For 8 crystals that contain aluminium, the density and volume per atom were computed with MACE-MPA-0. The program used was MACE. The table summarises the results. The column of mean atomic masses requires no calculation of this kind, since it is determined by the formula alone.

\begin{tabular}{lrrr}
\hline
crystal & density (g/cm³) & volume per atom (Å³) & mean atomic mass (u) \\
\hline
AlSb2AsP2 (I-4m2) & 4.2 & 27.1 & 68 \\
Ba6AlGaO10 (I-42m) & 5.6 & 17.9 & 60 \\
Al4SbAs2N (R3m) & 3.8 & 21.3 & 49 \\
Al3Rh (P-6m2) & 5.1 & 15.0 & 46 \\
Al4CuRu (I422) & 4.9 & 15.4 & 45 \\
Al3WN4 (P-6m2) & 7.3 & 9.1 & 40 \\
Al2Cu (P4/mmm) & 3.9 & 16.6 & 39 \\
AlB3As2N2 (R3m) & 4.4 & 11.2 & 30 \\
\hline
\end{tabular}

Of the crystals in the table, AlSb2AsP2 has the largest volume per atom, 27.1 Å³, and Al3WN4 has the smallest, 9.1 Å³. Broadly speaking, the mean atomic mass increases with the volume per atom in this set, so that a larger volume per atom generally means a higher mean atomic mass. The tendency does not hold for every pair. Compare Al2Cu and Al3Rh: Al2Cu has the larger volume per atom (16.6 Å³ against 15.0 Å³), while its mean atomic mass is lower (39 u against 46 u). It is useful to divide the table into two groups. For the 3 crystals that contain arsenic, the mean volume per atom is 19.9 Å³. For the other crystals it is 14.8 Å³.